# Crystals of space group P4/nmm: transverse speed of sound, density and bulk modulus

This screening covers 9 crystals of space group P4/nmm. For each crystal, the transverse speed of sound, density and bulk modulus were computed at the PET-OMat-S level using UPET.

| crystal | transverse speed of sound (km/s) | density (g/cm³) | bulk modulus (GPa) |
|---|---|---|---|
| MnInGe | 2.3 | 7.5 | 57.8 |
| TiCuW | 2.7 | 11.0 | 176.9 |
| TaNbN | 2.6 | 11.9 | 248.2 |
| GaIrRe6 | 2.2 | 19.0 | 269.8 |
| PtW | 2.1 | 19.9 | 251.9 |
| LiScCoH5 | 3.5 | 2.9 | 53.1 |
| ZrTiC2 | 5.2 | 5.8 | 220.8 |
| HfWO4 | 3.5 | 10.9 | 249.3 |
| NaGdInHg | 1.5 | 7.8 | 38.0 |

There is a tendency for density and bulk modulus to move in the same direction. Crystals with a higher density mostly show a higher bulk modulus. NaGdInHg and ZrTiC2 run against this trend. NaGdInHg has the higher density (7.8 g/cm³ against 5.8 g/cm³). Yet its bulk modulus is lower, at 38.0 GPa against 220.8 GPa. The bulk modulus of GaIrRe6 is the highest in this set, at 269.8 GPa. At the other end, NaGdInHg has a bulk modulus of 38.0 GPa.